## The band gaps of crystals of space group P2_1/m

Calculated with WC in GPAW 26.7.0, the band gaps of 8 crystals of space group P2_1/m are set out below. The structures used had previously been relaxed with r2SCAN. Mean atomic masses are taken from the formulae and do not come from the calculations.

| crystal | band gap (eV) | mean atomic mass (u) |
|---|---|---|
| Si2GeN4 | 3.7 | 26 |
| CsPH2O4 | 5.4 | 29 |
| ZrSi2N4 | 1.9 | 29 |
| Si2SnN4 | 2.2 | 33 |
| Si5Ge | 0.5 | 36 |
| Si2GeP4 | 0.0 | 36 |
| TiNbSi4 | 0.0 | 42 |
| Si2PbN4 | 0.9 | 46 |

Down the group the band gap decreases without interruption (Si2GeN4 3.7 eV, Si2SnN4 2.2 eV, Si2PbN4 0.9 eV). On the whole, a higher mean atomic mass goes with a smaller band gap. One departure from the tendency involves Si2PbN4 and Si2GeP4. Although Si2PbN4 has the higher mean atomic mass of the two, at 46 u against 36 u, its band gap of 0.9 eV is larger than the 0.0 eV of Si2GeP4.

Measured band gaps are usually larger than those calculated with WC.